For 10 crystals that contain sulfur, we calculated the shear modulus and bulk modulus with PET-OMat-S+D3(BJ), using UPET 0.3.1, and gathered the results in the table. The mean atomic mass is simply worked out from the formula, not calculated like the other properties.

```
crystal          mean atomic mass (u)  shear modulus (GPa)  bulk modulus (GPa)
CdSCl (P2_1/m)                  59.97                   14                51.2
Ga8TeSe6S (Cm)                  74.45                   18                29.9
Bi4TeSeS4 (Cm)                 117.07                   17                30.4
BiSb3S4Br4 (Pm)                 85.18                   12                23.9
LiAgB2S4 (I-4)                  33.08                   31                88.4
HfSnS4 (P-3m1)                  70.91                   26                41.2
WMo4S10 (Cm)                    59.22                   36                58.4
MgZn4Se4S (R3m)                 63.38                   25                61.5
GaIn3Se2S2 (Pm)                 79.53                   16                29.3
Bi4SeS3Cl4 (Pm)                 96.07                    9                25.0
```

LiAgB2S4 has the highest bulk modulus in the table, at 88.4 GPa, and BiSb3S4Br4 the lowest, at 23.9 GPa. There is a clear tendency here for a higher bulk modulus to come with a lower mean atomic mass. Not every crystal fits. Bi4TeSeS4 has a bulk modulus of 30.4 GPa and BiSb3S4Br4 one of 23.9 GPa, so the bulk modulus of Bi4TeSeS4 is higher. Yet the mean atomic mass of Bi4TeSeS4 is higher: 117.07 u against 85.18 u. A similar bulk modulus does not guarantee a similar mean atomic mass. Ga8TeSe6S and Bi4TeSeS4 are close in bulk modulus (29.9 GPa and 30.4 GPa) yet differ clearly in mean atomic mass (74.45 u and 117.07 u).